**The formation energy, volume per atom and density of crystals that contain manganese**

The values in the table were not taken from experiment but calculated with r2SCAN in VASP 6.6.1: they gave the formation energy, volume per atom and density of 17 crystals that contain manganese.

```
crystal,structure,formation energy (eV/atom),volume per atom (Å³),density (g/cm³)
MnGeO3,R3c,-1.85,9.91,5.9
MgMn6GeSn5,P6mm,-0.04,18.66,7.0
NaVMnF6,P4_2nm,-3.11,12.67,3.5
MgMn6Ge5Sn,P-6m2,-0.10,15.01,7.1
MgMn6Ge6,P6/mmm,-0.14,14.31,7.1
Mn3Al2Re,Amm2,-0.06,12.11,9.3
MnHgTe2,Cm,-0.39,33.41,6.3
Ti3TaMn4,Fmmm,-0.08,13.32,8.5
MnFe2Pt,P-6m2,-0.04,13.73,10.9
MnCdS2,P-3m1,-0.85,19.11,5.0
MnHO2,Cmcm,-1.66,8.72,4.2
Sr3HfMn2O9,P4/mmm,-2.95,12.06,6.4
SrMnSn2,I4/mmm,-0.34,29.03,5.4
MnCdSe2,R3m,-0.83,27.28,5.0
VMnCuF6,P4_2nm,-2.66,12.42,4.2
Mn2PbTe2Se,Imm2,-0.53,34.25,5.3
Ba2MnCoO6,P-3m1,-2.33,13.38,6.0
```

The table showed a tendency for the formation energy to be higher in crystals whose density was higher. This did not hold for Sr3HfMn2O9 and MnCdSe2. Although the density was higher for Sr3HfMn2O9 (6.4 g/cm³) than for MnCdSe2 (5.0 g/cm³), the formation energy of Sr3HfMn2O9 (-2.95 eV/atom) was lower than that of MnCdSe2 (-0.83 eV/atom). The comparison of Ba2MnCoO6 and MnCdS2 gave a further exception. For Ba2MnCoO6 the density came out higher, at 6.0 g/cm³ against 5.0 g/cm³, and the formation energy came out lower, at -2.33 eV/atom against -0.85 eV/atom.